Record of minimum direct gap, electron affinity, mean nearest-neighbour distance and ionisation energy for sheets that contain selenium

Below: minimum direct gap, electron affinity, mean nearest-neighbour distance and ionisation energy for 10 sheets that contain selenium, as calculated with r2SCAN+rVV10 in the unnamed plane-wave code.

| crystal | form | minimum direct gap (eV) | electron affinity (eV) | mean nearest-neighbour distance (Å) | ionisation energy (eV) |
|---|---|---|---|---|---|
| BiSb5Te6Se3 | single layer | 1.1 | 4.320 | 2.98 | 5.177 |
| HfSe2 | 3 layers | 1.8 | 5.034 | 2.67 | 5.883 |
| MoSeS | 2 layers | 1.6 | 4.287 | 2.44 | 5.521 |
| Ga3SeS2 | single layer | 2.8 | 3.543 | 2.35 | 6.282 |
| In2SeS | single layer | 2.3 | 4.261 | 2.55 | 6.443 |
| Ag2WSe4 | single layer | 1.5 | 3.994 | 2.44 | 5.311 |
| MoSe2 | 3 layers | 1.5 | 4.100 | 2.53 | 5.284 |
| ZrSeS | single layer | 1.0 | 5.305 | 2.61 | 6.211 |
| InSe | turned 180°, Se over a hollow | 1.5 | 4.438 | 2.64 | 5.906 |
| PbSeO3 | single layer | 4.5 | 1.860 | 1.82 | 6.176 |

BiSb5Te6Se3 came out with the largest mean nearest-neighbour distance (2.98 Å), while PbSeO3 had the smallest mean nearest-neighbour distance (1.82 Å). A larger electron affinity tended to go with a larger mean nearest-neighbour distance in this table. Against this tendency, the mean nearest-neighbour distance of ZrSeS (2.61 Å) was smaller than that of BiSb5Te6Se3 (2.98 Å), even though ZrSeS had the larger electron affinity (5.305 eV against 4.320 eV).